### Table of volume per atom, bulk modulus and longitudinal speed of sound for crystals that contain tin

For 13 crystals that contain tin, volume per atom, bulk modulus and longitudinal speed of sound were computed using MACE-MPA-0 in MACE, and the results are collected below.

```
crystal	volume per atom (Å³)	bulk modulus (GPa)	longitudinal speed of sound (km/s)
YMn6SiGe2Sn3 (P-6m2)	16.2	97.14	5.1
HfSiGe2Sn4O16 (Fmmm)	11.3	189.46	6.9
BaHf2SnO6 (P4/mmm)	14.6	167.39	5.8
Si3GeSn2 (P3m1)	25.6	67.33	4.9
SrTi2SnO6 (Fm-3m)	12.3	183.06	7.6
Ge3Sn2C (P3m1)	22.7	61.83	4.0
CuSn5O6 (Cm)	19.8	27.97	2.8
GeSn4C3 (P-43m)	19.2	101.84	4.9
SnSiO4 (Pnc2)	10.2	135.84	6.1
SiGeSnPbO8 (Pmmm)	11.4	179.59	6.6
Si8SnC (R3m)	19.8	80.58	6.4
NiCuAg4Sn2 (Pmm2)	17.5	83.18	3.4
SiSn2Pb7 (R3m)	38.4	30.23	2.3
```

Sorting by volume per atom puts the crystals roughly, but not strictly, in order of falling bulk modulus. SrTi2SnO6 and SnSiO4 go against this: SrTi2SnO6 has the larger volume per atom (12.3 Å³ against 10.2 Å³), yet its bulk modulus is higher, 183.06 GPa against 135.84 GPa. Splitting the table, the 6 crystals that contain oxygen give a mean bulk modulus of 147.22 GPa, and the remaining ones 74.59 GPa.